# Results for crystals that contain oxygen (density and mean nearest-neighbour distance)

I calculated the density and mean nearest-neighbour distance of 18 crystals that contain oxygen with PBE+D3, using GPAW, and the values are collected in the table below. Calculations of this kind do not tell us whether all of these crystals can actually be made, and some of them exist only on paper.

| crystal | density (g/cm³) | mean nearest-neighbour distance (Å) |
|---|---|---|
| Bi2SeO2 (I4/mmm) | 9.43 | 2.5210 |
| CsAuO (Cmcm) | 6.08 | 2.3737 |
| SrCeO3 (P3m1) | 5.94 | 2.3002 |
| K2HgO2 (I4/mmm) | 4.72 | 2.2518 |
| Mg3ZnO4 (Pm-3m) | 4.41 | 2.1192 |
| SnO2 (I4_1/amd) | 6.01 | 2.0710 |
| MgGa3InCdO8 (R3m) | 5.88 | 2.0426 |
| Mg2Ga3InO8 (R-3m) | 5.24 | 2.0164 |
| ZnO (zinc blende) | 5.55 | 1.9925 |
| MgO (zinc blende) | 2.77 | 1.9870 |
| MgZnO2 (P-4m2) | 4.18 | 1.9822 |
| AlInO3 (R-3c) | 6.20 | 1.9567 |
| LiGaO2 (P4/mmm) | 5.25 | 1.9491 |
| Li3AlGa2O6 (C2/m) | 4.74 | 1.9110 |
| Cu2O (R-3m) | 3.96 | 1.8768 |
| LiAlO2 (P4/mmm) | 3.59 | 1.8684 |
| Li2ZnSiGeO6 (P2) | 3.05 | 1.7591 |
| LiHO (P4/nmm) | 1.52 | 1.3035 |

There is a loose tendency for crystals with a higher density to have a larger mean nearest-neighbour distance too. Compare AlInO3 with K2HgO2. The density of AlInO3 is 6.20 g/cm³, that of K2HgO2 4.72 g/cm³, but the mean nearest-neighbour distance of AlInO3, 1.9567 Å, is smaller than that of K2HgO2, 2.2518 Å. The spread in density is set by Bi2SeO2, at 9.43 g/cm³, and LiHO, at 1.52 g/cm³. Split by whether they contain lithium, the crystals give mean densities of 3.63 g/cm³ (those 5) and 5.41 g/cm³ (the rest).